For 9 crystals of space group P4/m that contain oxygen, the density and lattice parameter a given here were obtained from PET-OMAD-S calculations carried out with UPET 0.3.1. The column of mean atomic masses is taken from the formulas and does not come from the calculations.

| crystal | density (g/cm³) | mean atomic mass (u) | a (Å) |
|---|---|---|---|
| Sr2NbWO6 | 7.14 | 55 | 5.654 |
| Li2TaSbO6 | 6.09 | 41 | 5.360 |
| Li2WSnO6 | 6.09 | 41 | 5.377 |
| Li2TaAsO6 | 5.88 | 37 | 5.183 |
| Na2TaNbO6 | 5.80 | 42 | 5.485 |
| Li2TaNbO6 | 5.66 | 38 | 5.366 |
| Li2TaPO6 | 5.63 | 32 | 4.991 |
| Li2TaVO6 | 5.47 | 34 | 5.206 |
| Na8PtIrO8 | 4.90 | 39 | 7.109 |

At one end of the range stands Na8PtIrO8, whose lattice parameter a of 7.109 Å is the largest in the table, and at the other end Li2TaPO6, with 4.991 Å. There is a general tendency for the mean atomic mass to be higher in crystals whose lattice parameter a is larger. This is not without exceptions. Na8PtIrO8, whose lattice parameter a of 7.109 Å is larger than that of Na2TaNbO6 (5.485 Å), has a mean atomic mass of 39 u, which is lower than the 42 u of Na2TaNbO6. The calculations do not establish that each of these crystals can be made, and some of them have so far existed only on paper.